## Band gap, ionisation energy and electron affinity for a set of films with (110) faces

For this report I calculated the band gap, ionisation energy and electron affinity of 12 films with (110) faces, using LDA in SIESTA, and the results are gathered in the table below.

| crystal | crystal structure | film | band gap (eV) | ionisation energy (eV) | electron affinity (eV) |
|---|---|---|---|---|---|
| Cs5I2Cl3(110) | – | 14 Å, I at the surface | 3.4 | 5.00 | 1.553 |
| SrTe(110) | – | 9 Å, Sr at the surface | 2.0 | 4.23 | 2.251 |
| ScAlN2(110) | P4/mmm | 6.4 Å | 1.2 | 3.70 | 2.470 |
| Sc2Ga3N5(110) | – | 8 Å, Sc at the surface | 0.6 | 3.14 | 2.494 |
| MgO(110) | rock salt | 9.0 Å | 2.1 | 4.61 | 2.497 |
| MgZnO2(110) | P4/mmm | 10.6 Å | 1.6 | 4.62 | 2.987 |
| CdTe(110) | – | 9 Å, Te at the surface | 1.6 | 5.42 | 3.850 |
| Si(110) | diamond | 9.6 Å, H-capped | 1.0 | 4.81 | 3.856 |
| CdSe(110) | zinc blende | 8.6 Å | 1.5 | 5.99 | 4.535 |
| GaCuSe2(110) | I-42d | 5.9 Å | 0.6 | 5.51 | 4.887 |
| HgSe(110) | zinc blende | 17.4 Å | 0.2 | 5.38 | 5.154 |
| SrZnTe2(110) | – | 9 Å, Zn at the surface | 0.2 | 5.82 | 5.618 |

Although the electron affinity of Sc2Ga3N5(110) (2.494 eV) is very close to that of MgO(110) (2.497 eV), the band gap is quite different: 0.6 eV against 2.1 eV. Crystals whose electron affinity is larger mostly turn out to have a smaller band gap. CdSe(110) and Sc2Ga3N5(110) are a case where the tendency fails, since CdSe(110) has the larger electron affinity (4.535 eV compared with 2.494 eV) but a band gap that is larger (1.5 eV compared with 0.6 eV).